## Table of Debye temperature, Poisson's ratio and mean nearest-neighbour distance for crystals that contain zirconium

The table lists the calculated Debye temperature, Poisson's ratio and mean nearest-neighbour distance of 10 crystals that contain zirconium. All values were obtained with PBEsol in VASP.

| crystal | structure | elastic Debye temperature (K) | Poisson's ratio | mean nearest-neighbour distance (Å) |
|---|---|---|---|---|
| ZrCu | CsCl type | 256.1 | 0.396 | 2.7937 |
| ZrTaSi2 | R-3m | 353.2 | 0.320 | 2.5867 |
| ZrTaGe2 | P4/mmm | 319.6 | 0.314 | 2.6408 |
| ZrOs | CsCl type | 364.4 | 0.294 | 2.8129 |
| Zr3Tl | Pm-3n | 295.9 | 0.278 | 2.8747 |
| ZrAs | P6_3/mmc | 389.3 | 0.271 | 2.6804 |
| ZrHfTi2N4 | Pmm2 | 654.7 | 0.262 | 2.1660 |
| BaSrZr2O6 | Fm-3m | 554.6 | 0.254 | 2.2540 |
| ZrTe | WC type | 329.0 | 0.251 | 2.8940 |
| ZrTiCN | P4/mmm | 809.2 | 0.209 | 2.2027 |

In the table, the Debye temperature of ZrTiCN (809.2 K) is the highest, and that of ZrCu (256.1 K) the lowest. As a tendency, the crystals with the larger mean nearest-neighbour distances have the lower Debye temperatures. ZrOs and ZrTaGe2 depart from this tendency. The mean nearest-neighbour distance of ZrOs is larger (2.8129 Å against 2.6408 Å), but its Debye temperature is higher (364.4 K against 319.6 K).